## Calculated transverse speed of sound, Poisson's ratio and Young's modulus for crystals that contain copper

The following table gives calculated values of transverse speed of sound, Poisson's ratio and Young's modulus for 7 crystals that contain copper. All calculations used MACE-MPA-0 and were run in MACE.

```
crystal	structure	transverse speed of sound (km/s)	Poisson's ratio	Young's modulus (GPa)
AlCoCu2	R3m	2.68	0.33	138.33
ScGaCu2O4	P312	3.03	0.34	126.45
CoCu2Mo	P4mm	2.32	0.35	133.95
Cu3Ir	P6_3/mmc	1.99	0.36	135.71
ScInCu2O4	C2/m	2.55	0.37	94.43
Zn7CuO8	Amm2	2.54	0.37	96.19
ZnCuO2	R3m	2.04	0.41	64.47
```

The highest Young's modulus in the table belongs to AlCoCu2, with 138.33 GPa. The lowest belongs to ZnCuO2, with 64.47 GPa. Crystals with a higher Young's modulus tend to have a lower Poisson's ratio. An exception: Cu3Ir has a higher Young's modulus than ScGaCu2O4 (135.71 GPa and 126.45 GPa), but the Poisson's ratio of Cu3Ir, 0.36, is higher than that of ScGaCu2O4, 0.34. The 4 crystals that contain oxygen have a mean Young's modulus of 95.39 GPa. The others have a mean of 136.00 GPa.